For 11 films that contain tellurium I have put together the surface energy, band gap, ionisation energy and electron affinity below. None of these numbers are measured. They come from PBE calculations run in Quantum ESPRESSO.

| crystal | crystal structure | film | surface energy (J/m²) | band gap (eV) | ionisation energy (eV) | electron affinity (eV) |
|---|---|---|---|---|---|---|
| HgWTeO6(100) | P-42_1m | 10.6 Å | 0.3 | 2.39 | 7.5 | 5.1 |
| La2TeO2(101) | I4/mmm | 3.9 Å | 0.6 | 1.97 | 3.4 | 1.4 |
| ZnCd3HgTe5(11-20) | R3m | 4.6 Å | 0.1 | 1.80 | 5.3 | 3.6 |
| Pb5TeS4(010) | C2/m | 8.6 Å | 0.2 | 1.31 | 4.7 | 3.4 |
| Pb3TeSeS(11-20) | P3m1 | 8.9 Å | 0.2 | 1.23 | 4.8 | 3.5 |
| Sb2Te2Se(010) | Cm | 8.4 Å | 0.2 | 0.92 | 4.9 | 4.0 |
| CuAgAs2Te2(100) | Pmn2_1 | 6.5 Å | 0.2 | 0.68 | 4.7 | 4.0 |
| HgTe(10-10) | P3_121 | 13.7 Å | 0.1 | 0.68 | 4.8 | 4.1 |
| GeTe(001) | Pnma | 8.5 Å | 0.1 | 0.61 | 4.6 | 4.0 |
| RbCuTe(100) | P4/nmm | 11.8 Å | 0.1 | 0.57 | 2.8 | 2.3 |
| Hg3TeSe2(010) | Imm2 | 13.6 Å | 0.1 | 0.19 | 5.2 | 5.0 |

On the whole, the band gap goes up with the surface energy: where the surface energy is higher, the band gap is mostly larger too. The tendency does not hold for CuAgAs2Te2(100) and ZnCd3HgTe5(11-20). Although CuAgAs2Te2(100) has a higher surface energy (0.2 J/m² against 0.1 J/m²), its band gap (0.68 eV) is smaller than that of ZnCd3HgTe5(11-20) (1.80 eV). The band gap is largest for HgWTeO6(100) (2.39 eV) and smallest for Hg3TeSe2(010) (0.19 eV).